Listed are 8 crystals of space group P4/mmm together with their effective electron mass and band gap. The numbers come from calculations with PBE, run in FLEUR MaX-R8.1. Structures were relaxed with PBEsol first, and the properties were then calculated on those fixed structures with a different method. The mean atomic mass in the table is taken from the formula, not from the calculations.

```
crystal,electron mass (mₑ),band gap (eV),mean atomic mass (u)
RbKF2,0.507,5.819,40.64
CsRbF2,0.432,6.161,64.09
Ba2SeO,0.415,1.457,92.41
RbLiMgF4,0.573,5.647,27.53
CaMgS2,0.336,2.198,32.13
CsRbBr2,0.332,4.269,94.55
CsRbCl2,0.389,5.099,72.32
CsRbI2,0.319,3.596,118.04
```

The effective electron mass spans a range from 0.319 mₑ for CsRbI2 up to 0.573 mₑ for RbLiMgF4, which mark the smallest and largest values in the set. By and large, the effective electron mass and the mean atomic mass move in opposite directions here: where the effective electron mass is larger, the mean atomic mass is usually lower.

CsRbF2 runs against this trend. Its effective electron mass is larger than that of CaMgS2 (0.432 mₑ against 0.336 mₑ), yet its mean atomic mass is higher (64.09 u against 32.13 u). If you separate out the 3 crystals that contain fluorine, their mean effective electron mass comes to 0.504 mₑ. The remaining crystals have a mean of 0.358 mₑ. In CsRbF2 0.432 mₑ, CsRbCl2 0.389 mₑ, CsRbBr2 0.332 mₑ, CsRbI2 0.319 mₑ, a single element moves down its group from one entry to the next, and each step brings a drop in the effective electron mass. With an effective electron mass of 0.336 mₑ, CaMgS2 is close to CsRbBr2 at 0.332 mₑ. Their mean atomic masses are not close, though, at 32.13 u and 94.55 u.